## Calculated formation energy, density and volume per atom of crystals of four elements

The table below lists the formation energy, density and volume per atom of 9 crystals of four elements, all calculated with PBEsol in GPAW.

| crystal | formation energy (eV/atom) | density (g/cm³) | volume per atom (Å³) |
|---|---|---|---|
| ZrHfNb2W2 (Imm2) | -0.0481 | 12.227 | 18.634 |
| TiMo3C3N (P3m1) | -0.2891 | 7.882 | 10.159 |
| MnCu2SnTe4 (I-42m) | -0.0621 | 5.998 | 28.070 |
| Sr3Zr3Sn2C2 (P-4m2) | -0.2030 | 5.835 | 22.707 |
| Nb4Zn3Al6Si3 (Pmm2) | -0.3649 | 5.628 | 15.010 |
| MgZnPbS3 (P3m1) | -0.8203 | 5.617 | 19.368 |
| Cd7HgTe2S6 (P3m1) | -0.4895 | 5.546 | 26.857 |
| BaLaAl2Si2 (P6mm) | -0.4079 | 4.243 | 25.201 |
| CsAlTeS (Pmm2) | -0.8061 | 3.806 | 34.856 |

The values of formation energy span the interval between MgZnPbS3, at -0.8203 eV/atom, and ZrHfNb2W2, at -0.0481 eV/atom. A higher formation energy usually goes together with a higher density in this table. A case that does not fit is that of BaLaAl2Si2 and MgZnPbS3. The formation energy is -0.4079 eV/atom for BaLaAl2Si2 and -0.8203 eV/atom for MgZnPbS3, and the density is 4.243 g/cm³ and 5.617 g/cm³, so the crystal with the higher formation energy here has the lower density. The mean formation energy is -0.7053 eV/atom among the 3 crystals that contain sulfur and -0.2292 eV/atom among those that do not. It should be kept in mind that such calculations do not establish whether each of these crystals can be synthesized. Some are known only as theoretical structures.